**Band gap, volume per atom and formation energy across crystals of space group Fmmm that contain oxygen**

This table covers 7 crystals of space group Fmmm that contain oxygen. It shows band gap, volume per atom and formation energy. These were computed with PBEsol, using VASP.

```
crystal,band gap (eV),volume per atom (Å³),formation energy (eV/atom)
HfGeO4,3.95,25.8,-2.46
ZrSiO4,4.22,23.9,-3.00
HfSiO4,4.35,23.5,-3.06
TiSiO4,3.42,21.1,-2.94
In2Sn2IBrO6,0.00,16.4,-0.98
Pd2SeO,0.00,16.3,-0.23
Li2CuAuO2,1.17,12.1,-1.13
```

Pd2SeO has the highest formation energy, at -0.23 eV/atom. HfSiO4 has the lowest, at -3.06 eV/atom. There is a tendency here. A larger band gap mostly means a lower formation energy. HfGeO4 and TiSiO4 are one exception. The band gap of HfGeO4 is larger (3.95 eV against 3.42 eV). But its formation energy is higher (-2.46 eV/atom against -2.94 eV/atom). For the 3 crystals that contain silicon, the mean formation energy comes to -3.00 eV/atom. For all other crystals, it comes to -1.20 eV/atom. Going down a group gives this series: TiSiO4 -2.94 eV/atom, ZrSiO4 -3.00 eV/atom, HfSiO4 -3.06 eV/atom. Each step decreases the formation energy.